Results of a calculation of density, volume per atom, density of states near the Fermi level and Fermi velocity for crystals that contain tantalum

The table below lists the density, volume per atom, density of states near the Fermi level and Fermi velocity of 9 crystals that contain tantalum, all of which were calculated with r2SCAN in VASP 6.6.1.

```json
[
  {"crystal": "TaWC", "structure": "P3m1", "density (g/cm³)": 15.96, "volume per atom (Å³)": 13.1, "DOS within 0.2 eV of the Fermi level (states/eV per atom)": 0.3, "mean Fermi velocity (×10⁵ m/s)": 6.95},
  {"crystal": "HfTaN2", "structure": "P-3m1", "density (g/cm³)": 14.19, "volume per atom (Å³)": 11.3, "DOS within 0.2 eV of the Fermi level (states/eV per atom)": 0.4, "mean Fermi velocity (×10⁵ m/s)": 4.86},
  {"crystal": "TaC", "structure": "NiAs type", "density (g/cm³)": 13.64, "volume per atom (Å³)": 11.7, "DOS within 0.2 eV of the Fermi level (states/eV per atom)": 0.4, "mean Fermi velocity (×10⁵ m/s)": 5.24},
  {"crystal": "TaRu2Sn", "structure": "Heusler", "density (g/cm³)": 13.01, "volume per atom (Å³)": 16.0, "DOS within 0.2 eV of the Fermi level (states/eV per atom)": 1.2, "mean Fermi velocity (×10⁵ m/s)": 2.03},
  {"crystal": "ZrTaZnPt", "structure": "P4mm", "density (g/cm³)": 12.72, "volume per atom (Å³)": 17.4, "DOS within 0.2 eV of the Fermi level (states/eV per atom)": 0.8, "mean Fermi velocity (×10⁵ m/s)": 4.11},
  {"crystal": "TaWSiC", "structure": "R3m", "density (g/cm³)": 12.41, "volume per atom (Å³)": 13.5, "DOS within 0.2 eV of the Fermi level (states/eV per atom)": 0.7, "mean Fermi velocity (×10⁵ m/s)": 4.35},
  {"crystal": "Ta2SiGe", "structure": "Immm", "density (g/cm³)": 11.89, "volume per atom (Å³)": 16.2, "DOS within 0.2 eV of the Fermi level (states/eV per atom)": 0.4, "mean Fermi velocity (×10⁵ m/s)": 7.20},
  {"crystal": "TaAlCoCu", "structure": "Pmm2", "density (g/cm³)": 10.12, "volume per atom (Å³)": 13.6, "DOS within 0.2 eV of the Fermi level (states/eV per atom)": 0.6, "mean Fermi velocity (×10⁵ m/s)": 3.64},
  {"crystal": "ZrTaSi2", "structure": "P4/mmm", "density (g/cm³)": 7.52, "volume per atom (Å³)": 18.1, "DOS within 0.2 eV of the Fermi level (states/eV per atom)": 0.5, "mean Fermi velocity (×10⁵ m/s)": 5.01}
]
```

At the upper end of the volume per atom values stands ZrTaSi2 with 18.1 Å³, and at the lower end stands HfTaN2 with 11.3 Å³. As a rule, though not without exceptions, the crystals with a larger volume per atom are those with a lower density. One pair that departs from this trend is ZrTaZnPt and TaAlCoCu. Although the volume per atom of ZrTaZnPt is larger (17.4 Å³ compared with 13.6 Å³), its density of 12.72 g/cm³ is higher than the 10.12 g/cm³ found for TaAlCoCu. That ZrTaZnPt is denser than TaAlCoCu even though its atoms take up more room is explained by the heavier atoms of ZrTaZnPt, with a mean atomic mass of 133.16 u against 82.60 u. Density being mean atomic mass divided by volume per atom, the heavier atoms outweigh the larger volume.

Whether every one of these crystals can be made is not something these calculations reveal, and some of them exist only on paper.